Crystals of three elements: mean nearest-neighbour distance and Debye temperature

VASP 6.6.1 was used with PBE for all entries. The table holds mean nearest-neighbour distance and Debye temperature. It covers 10 crystals of three elements.

```
crystal                    mean nearest-neighbour distance (Å)  elastic Debye temperature (K)
Sc3AlO6 (R3)                                             1.990                            711
Zr3GeO8 (Cmmm)                                           2.010                            613
AlSbO3 (cubic perovskite)                                2.033                            646
HfSnO4 (Cmmm)                                            2.093                            495
Mg4HfN4 (P-43m)                                          2.118                            562
Al2B3As5 (C2)                                            2.181                            510
Zr4CN3 (Pm-3m)                                           2.312                            679
CdPbAs2 (P-4m2)                                          2.700                            173
Cd3TeSe2 (P-3m1)                                         2.907                            211
MgScAg2 (Heusler)                                        2.929                            265
```

Among these crystals, Sc3AlO6 has the highest Debye temperature. CdPbAs2 has the lowest one. The mean nearest-neighbour distance and the Debye temperature tend to move in opposite directions. A larger mean nearest-neighbour distance usually comes with a lower Debye temperature.

Not every pair fits. Zr4CN3 has the larger mean nearest-neighbour distance, 2.312 Å compared with 2.093 Å for HfSnO4. Its Debye temperature, 679 K, is higher than the 495 K of HfSnO4. 4 of the crystals contain oxygen. Their mean Debye temperature is 616 K. For the others it is 400 K.